# Values of volume per atom and density calculated for crystals that contain oxygen

For 11 crystals that contain oxygen, the volume per atom and density were calculated with PBE. The calculations were performed with Quantum ESPRESSO 7.5, and the results are collected in the table. The column for the mean atomic mass contains no calculated results, since this quantity is determined by the formula.

```
crystal            volume per atom (Å³)  mean atomic mass (u)  density (g/cm³)
ZnP2O6 (C2/c)                    12.027                    25             3.43
SnO2 (Pbcn)                      12.333                    50             6.76
Ag2CO3 (C2/m)                    14.065                    46             5.43
LuYV2O8 (I-4m2)                  13.161                    41             5.19
HfCd2SnO6 (I4/m)                 12.944                    62             7.93
La2MgWO6 (R-3)                   12.723                    58             7.60
Ag5Pb2O6 (P-31m)                 15.868                    81             8.45
MgCd7O8 (R3m)                    16.289                    59             5.98
ZnCuRh4O8 (F-43m)                11.427                    48             6.94
GeO2 (P6_222)                    16.860                    35             3.44
BaSrTi2O6 (Cm)                   12.873                    42             5.37
```

The volume per atom is largest for GeO2 (16.860 Å³) and smallest for ZnCuRh4O8 (11.427 Å³). Within this set, the volumes per atom and mean atomic masses show no evident correlation. With PBE, volumes tend to be slightly overestimated, and densities correspondingly slightly underestimated. It should be kept in mind that these calculations give no indication of whether all of the crystals can be prepared. Some of them exist only on paper.